# Ionisation energy, electron affinity and minimum direct gap across a set of films with (001) faces

This table covers 12 films with (001) faces. For each crystal it gives ionisation energy, electron affinity and minimum direct gap. The values come from PBEsol calculations run in VASP 6.6.1.

\begin{tabular}{lrrrrr}
\hline
crystal & crystal structure & film & ionisation energy (eV) & electron affinity (eV) & minimum direct gap (eV) \\
\hline
SiGeO4(001) & P2\_1 & 21.1 Å & 8.08 & 5.256 & 2.835 \\
HfO2(001) & Pbca & 10.1 Å & 7.24 & 3.946 & 3.408 \\
BaCl2(001) & Pnma & 9.4 Å & 6.85 & 1.568 & 5.310 \\
MgSn2O5(001) & Cmcm & 10.2 Å & 6.61 & 5.608 & 1.092 \\
ZrO2(001) & rutile & 6.5 Å & 6.50 & 2.547 & 4.037 \\
ZnSi2SnO6(001) & C2/c & 7.7 Å & 6.37 & 3.527 & 2.853 \\
NaTaO3(001) & Pnma & 8.2 Å & 6.21 & 3.897 & 2.312 \\
AlGaInN3(001) & P2\_1 & 14.7 Å & 6.15 & 4.549 & 1.605 \\
MgInBr3(001) & Pnma & 7.6 Å & 6.05 & 2.955 & 3.319 \\
Si(001) & C2/m & 14.1 Å, H-capped & 4.75 & 4.080 & 0.873 \\
Sn(001) & diamond & 13.1 Å, H-capped & 4.64 & 4.354 & 0.286 \\
PbTe(001) & rock salt & 12.9 Å & 4.61 & 3.603 & 1.008 \\
\hline
\end{tabular}

In this table, a higher ionisation energy tends to go with a larger minimum direct gap. The tendency has exceptions. Compare MgSn2O5(001) with MgInBr3(001). The ionisation energy is 6.61 eV for MgSn2O5(001) and 6.05 eV for MgInBr3(001), so it is higher for MgSn2O5(001). The minimum direct gap is 1.092 eV for MgSn2O5(001) and 3.319 eV for MgInBr3(001), which is smaller for MgSn2O5(001). A further exception concerns SiGeO4(001) and ZrO2(001). Of the two, SiGeO4(001) has the higher ionisation energy: 8.08 eV compared with 6.50 eV. Yet the minimum direct gap of SiGeO4(001) is smaller than that of ZrO2(001): 2.835 eV compared with 4.037 eV.